Crystals that contain magnesium: calculated longitudinal speed of sound, effective electron mass and transverse speed of sound

The table below lists longitudinal speed of sound, effective electron mass and transverse speed of sound for 9 crystals that contain magnesium. All values were calculated with LDA in SIESTA 5.4.2.

| crystal | structure | longitudinal speed of sound (km/s) | electron mass (mₑ) | transverse speed of sound (km/s) |
|---|---|---|---|---|
| MgHgS2 | P3m1 | 4.01 | 0.11 | 1.63 |
| Mg3Te2Se | P3m1 | 4.02 | 0.19 | 1.90 |
| Mg3Te2Se | I-4m2 | 4.03 | 0.18 | 1.90 |
| Mg3CdTe2SeS | Pmm2 | 4.04 | 0.18 | 1.86 |
| KMgHBr2 | Pmmm | 4.22 | 0.79 | 2.41 |
| MgPbSeS | R3m | 4.26 | 0.27 | 2.38 |
| MgZnSe2 | Pmc2_1 | 4.45 | 0.14 | 2.11 |
| CaMgSe2 | P4/mmm | 5.20 | 0.26 | 3.08 |
| MgBeO2 | P3m1 | 8.82 | 0.43 | 4.31 |

At the two ends of the effective electron mass range sit KMgHBr2, with 0.79 mₑ, and MgHgS2, with 0.11 mₑ. The transverse speed of sound and the effective electron mass broadly rise together: where the transverse speed of sound is higher, the effective electron mass is mostly larger.

MgZnSe2 and Mg3Te2Se (P3m1) go against this trend: MgZnSe2 has the higher transverse speed of sound of the two (2.11 km/s against 1.90 km/s), yet its effective electron mass is smaller (0.14 mₑ against 0.19 mₑ). KMgHBr2 and MgPbSeS have nearly the same transverse speed of sound (2.41 km/s and 2.38 km/s) but clearly different effective electron masses (0.79 mₑ and 0.27 mₑ). For the 6 crystals that contain selenium, the effective electron mass averages 0.20 mₑ. The other crystals average 0.44 mₑ.